This table holds calculated Young's modulus and formation energy for 8 crystals of space group Cm. The method was PET-OMat-S, run in UPET 0.3.1. Bear in mind that the mean atomic mass is not a computed value. The formula fixes it.

| crystal | Young's modulus (GPa) | mean atomic mass (u) | formation energy (eV/atom) |
|---|---|---|---|
| Si11Sn | 134 | 36 | 0.0488 |
| Ti2InCN2 | 247 | 42 | -0.6326 |
| Al4GaBAs6 | 108 | 53 | -0.2826 |
| GaCdCuS3 | 69 | 57 | -0.5668 |
| Hf2NbVN4 | 325 | 70 | -1.4312 |
| Ni3Sn2Sb2 | 109 | 94 | -0.2105 |
| Si3Sn4Pb | 66 | 96 | 0.2102 |
| YZrHfTi | 98 | 102 | 0.1376 |

On the whole, a crystal with a higher Young's modulus has a lower formation energy. This is a tendency, not a law. Compare Si11Sn and GaCdCuS3. Si11Sn has the higher Young's modulus, 134 GPa against 69 GPa. But its formation energy, 0.0488 eV/atom, is higher than the -0.5668 eV/atom of GaCdCuS3. Of all the crystals here, Hf2NbVN4 has the highest Young's modulus: 325 GPa. At the other end sits Si3Sn4Pb, with 66 GPa.